Maximum shift of a host atom, defect formation energy and density of states near the Fermi level of point defects in crystals that contain copper

This table reports calculated maximum shift of a host atom, defect formation energy and density of states near the Fermi level for 14 point defects in crystals that contain copper. The calculations used PBEsol in the unnamed code.

<table>
<tr><th>crystal</th><th>crystal structure</th><th>defect</th><th>max. shift of a host atom (Å)</th><th>defect formation energy (eV)</th><th>DOS within 0.4 eV of the Fermi level (states/eV per atom)</th></tr>
<tr><td>MgAl2Cu</td><td>Cmcm</td><td>Al interstitial, cell of 33 atoms</td><td>2.64</td><td>1.995</td><td>0.267</td></tr>
<tr><td>Cu3AsS4</td><td>P-43m</td><td>K interstitial, cell of 33 atoms</td><td>1.49</td><td>1.152</td><td>0.388</td></tr>
<tr><td>Cu5AgSn2</td><td>Pmm2</td><td>Sn vacancy (site 1 of 2), cell of 31 atoms</td><td>0.27</td><td>1.780</td><td>0.283</td></tr>
<tr><td>In5CuSe8</td><td>F-43m</td><td>Cu-on-In antisite (4-fold site), cell of 28 atoms</td><td>0.17</td><td>1.665</td><td>0.465</td></tr>
<tr><td>LaCu7O12</td><td>Im-3</td><td>Cu vacancy (6-fold site), cell of 39 atoms</td><td>0.17</td><td>3.667</td><td>0.553</td></tr>
<tr><td>Al3Cu</td><td>C2/m</td><td>Cu-on-Al antisite (next to 9 Al and 3 Cu), cell of 48 atoms</td><td>0.15</td><td>-0.292</td><td>0.341</td></tr>
<tr><td>In4CuAg</td><td>I422</td><td>Cu-on-In antisite, cell of 24 atoms</td><td>0.13</td><td>0.787</td><td>0.396</td></tr>
<tr><td>Al4CoCu2Ir</td><td>Cmm2</td><td>Al vacancy (site 3 of 3), cell of 31 atoms</td><td>0.10</td><td>2.932</td><td>0.266</td></tr>
<tr><td>Al4CuPt</td><td>R-3m</td><td>Cu interstitial, cell of 25 atoms</td><td>0.08</td><td>-0.252</td><td>0.321</td></tr>
<tr><td>Cu6GeSn</td><td>Pmm2</td><td>Sn-on-Ge antisite, cell of 32 atoms</td><td>0.08</td><td>0.102</td><td>0.256</td></tr>
<tr><td>ZnCu7</td><td>P2/m</td><td>Cu vacancy (site 3 of 5), cell of 31 atoms</td><td>0.04</td><td>1.290</td><td>0.309</td></tr>
<tr><td>Al6Cu5Rh</td><td>Pmmm</td><td>Rh-on-Cu antisite (next to 8 Al, 5 Cu and 1 Rh), cell of 24 atoms</td><td>0.04</td><td>-1.939</td><td>0.250</td></tr>
<tr><td>Ni2Cu7</td><td>P-31m</td><td>Ni vacancy, cell of 26 atoms</td><td>0.04</td><td>1.410</td><td>0.553</td></tr>
<tr><td>AlCu6Sn</td><td>Pmm2</td><td>Al vacancy, cell of 31 atoms</td><td>0.03</td><td>2.391</td><td>0.313</td></tr>
</table>

The defect formation energy of the Cu vacancy in LaCu7O12, 3.667 eV, is the highest defect formation energy in the set. At the other end lies the Rh-on-Cu antisite in Al6Cu5Rh, with -1.939 eV. Within the present data, the maximum shift of a host atom gives no clear indication of the defect formation energy.